# Calculated densities of states near the Fermi level of crystals of three elements

We calculated the densities of states near the Fermi level for 13 crystals of three elements with PBE+SOC in GPAW. The results are given in the table. The structures used here had first been relaxed with a different method, PBE. We obtained the mean atomic mass from the formula of each crystal, not from the calculations.

```
crystal            mean atomic mass (u)  DOS within 0.2 eV of the Fermi level (states/eV per atom)
InAuSb2 (P3m1)                    138.8                                                      0.572
NbAlB4 (Pmmm)                      27.2                                                      0.223
ZrSnSe4 (P-4m2)                    87.6                                                      0.202
Zr2InS3 (P-3m1)                    65.6                                                      0.479
Ta2SiGe (Pmmm)                    115.7                                                      0.437
Ta3NbRu4 (I4/mmm)                 130.0                                                      0.895
Ni3Ag3Sn2 (P-4m2)                  92.1                                                      0.541
TaWSi4 (C2/m)                      79.5                                                      0.242
Ta2AsP (Imm2)                     116.9                                                      0.128
Al2CuRu3 (P-3m1)                   70.1                                                      1.121
SiGe4Sn3 (Amm2)                    84.3                                                      0.089
In2BAs3 (P3m1)                     77.5                                                      0.064
Nb2SiC (P4/mmm)                    56.5                                                      0.529
```

In this table, the mean atomic mass and the density of states near the Fermi level showed no clear relation to each other.